The following table holds calculated maximum shift of a host atom, defect formation energy, maximum atomic spin moment and outward shift of the neighbours for 10 aluminium vacancies. We run all calculations with PBEsol in VASP.

| crystal | crystal structure | defect | max. shift of a host atom (Å) | defect formation energy (eV) | max. spin moment of an atom (μB) | mean outward shift of neighbours (Å) |
|---|---|---|---|---|---|---|
| Al4GeO8 | C2/m | Al vacancy (4-fold site), cell of 25 atoms | 0.25 | 12.3 | 0.55 | 0.155 |
| GaAlN2 | P3m1 | Al vacancy, cell of 35 atoms | 0.23 | 9.4 | 0.45 | 0.227 |
| K2NaAlF6 | Fm-3m | Al vacancy, cell of 39 atoms | 0.45 | 17.0 | 0.44 | 0.014 |
| AlGa2N3 | Imm2 | Al vacancy, cell of 29 atoms | 0.24 | 9.4 | 0.42 | 0.214 |
| ZnAl4CdO8 | F-43m | Al vacancy, cell of 27 atoms | 0.29 | 11.5 | 0.42 | 0.220 |
| Sc2AlInN4 | P3m1 | Al vacancy, cell of 31 atoms | 0.35 | 8.2 | 0.36 | 0.264 |
| AlNi6Bi | P4/mmm | Al vacancy, cell of 31 atoms | 0.10 | 4.0 | 0.29 | −0.048 |
| Ba2TaAlO6 | P4/mmm | Al vacancy, cell of 39 atoms | 0.22 | 10.5 | 0.29 | 0.218 |
| AlInCu2O4 | R-3m | Al vacancy, cell of 31 atoms | 0.23 | 8.9 | 0.23 | 0.218 |
| Al4CoNiRh2 | P4/mmm | Al vacancy, cell of 31 atoms | 0.08 | 2.6 | 0.00 | 0.009 |

The Al vacancy in Al4GeO8 shows the largest maximum atomic spin moment in the table, at 0.55 μB, while the Al vacancy in Al4CoNiRh2 has the smallest, at 0.00 μB. Most crystals that have a higher defect formation energy also show a larger maximum atomic spin moment. The tendency does not hold for the Al vacancy in ZnAl4CdO8 and the Al vacancy in GaAlN2. With 11.5 eV against 9.4 eV, the Al vacancy in ZnAl4CdO8 has the higher defect formation energy, yet its maximum atomic spin moment (0.42 μB) is smaller than that of the Al vacancy in GaAlN2 (0.45 μB). Each defect is neutral, and its energy counts atoms exchanged with the pure elements.